# Point defects in crystals that contain platinum: outward shift of the neighbours, defect formation energy and maximum shift of a host atom

For 11 point defects in crystals that contain platinum, the outward shift of the neighbours, defect formation energy and maximum shift of a host atom were calculated with PET-OMat-S+D3(BJ) using UPET, and the results are given below.

| crystal | crystal structure | defect | mean outward shift of neighbours (Å) | defect formation energy (eV) | max. shift of a host atom (Å) |
|---|---|---|---|---|---|
| Pt2Sn2SeS7 | P3m1 | Sn vacancy (next to 6 S), cell of 35 atoms | −0.08 | 5.0 | 0.518 |
| PtS2 | CdI2 type | Pt vacancy, cell of 26 atoms | 0.16 | 3.0 | 0.419 |
| PtSnS4 | P2/m | S-on-Pt antisite, cell of 24 atoms | 0.09 | 2.6 | 0.364 |
| PtSnTe2S2 | Cm | Sn-on-Te antisite (site 1 of 3), cell of 24 atoms | 0.02 | 0.2 | 0.299 |
| PtSn2S6 | P-3m1 | Sn-on-Pt antisite, cell of 36 atoms | 0.16 | −0.3 | 0.165 |
| PtSnSe2S2 | P3m1 | Se-on-Pt antisite, cell of 24 atoms | 0.15 | 1.8 | 0.158 |
| ZrPtSi | Pnma | Zr vacancy, cell of 23 atoms | −0.03 | 4.2 | 0.134 |
| PtP2 | Pa-3 | Pt vacancy, cell of 23 atoms | −0.07 | 4.0 | 0.072 |
| V6PtSi | Pm-3 | Pt vacancy, cell of 31 atoms | −0.05 | 5.0 | 0.050 |
| YPtBi | half-Heusler | Pt-on-Y antisite, cell of 24 atoms | −0.04 | 4.4 | 0.041 |
| TiPtGe | half-Heusler | Ge vacancy, cell of 23 atoms | 0.01 | 4.0 | 0.026 |

The defect formation energy and the outward shift of the neighbours largely run in opposite directions: the larger the outward shift of the neighbours, the lower the defect formation energy in most cases. An exception to this tendency is the Pt vacancy in PtS2: its outward shift of the neighbours is larger than that of the Sn-on-Te antisite in PtSnTe2S2 (0.16 Å against 0.02 Å), yet its defect formation energy is higher (3.0 eV against 0.2 eV). Likewise, a larger outward shift of the neighbours is obtained for the Pt-on-Y antisite in YPtBi than for the Pt vacancy in PtP2 (−0.04 Å against −0.07 Å), while the defect formation energy of the Pt-on-Y antisite in YPtBi, at 4.4 eV, is higher than the 4.0 eV computed for the Pt vacancy in PtP2. Of the crystals listed, 6 contain sulfur. Their mean outward shift of the neighbours is 0.08 Å, against −0.04 Å for the remaining entries.

All defects are treated as neutral. Their energies refer to atoms exchanged with the pure elements.